Calculations with r2SCAN, run in the unnamed plane-wave code, provide the volume per atom and density of the 9 crystals that contain palladium in the table below.

| crystal | volume per atom (Å³) | density (g/cm³) |
|---|---|---|
| CoNi4Pd2Pt (P4mm) | 12.441 | 11.71 |
| Nb2Pd3S8 (Pbam) | 20.847 | 4.67 |
| AlCuPd2 (Pmma) | 13.616 | 9.25 |
| Ti3CoPd2Ge3 (Amm2) | 14.855 | 7.87 |
| La7Pd3 (P6_3mc) | 30.811 | 6.96 |
| TiPdSi (P-62m) | 14.753 | 6.84 |
| Pd5PtC2 (C2) | 13.227 | 11.79 |
| LaAl3Pd (I4mm) | 20.448 | 5.30 |
| LiGa2Pd (Heusler) | 14.242 | 7.37 |

Crystals with a larger volume per atom mostly have a lower density. The tendency does not hold for La7Pd3 and LaAl3Pd. Although La7Pd3 has a larger volume per atom (30.811 Å³ against 20.448 Å³), its density is higher than that of LaAl3Pd (6.96 g/cm³ against 5.30 g/cm³). The atoms of La7Pd3 are heavier on average than those of LaAl3Pd, 129.16 u against 65.26 u. This outweighs the larger volume per atom of La7Pd3 and makes it the denser crystal. The smallest volume per atom belongs to CoNi4Pd2Pt (12.441 Å³), the largest volume per atom to La7Pd3 (30.811 Å³).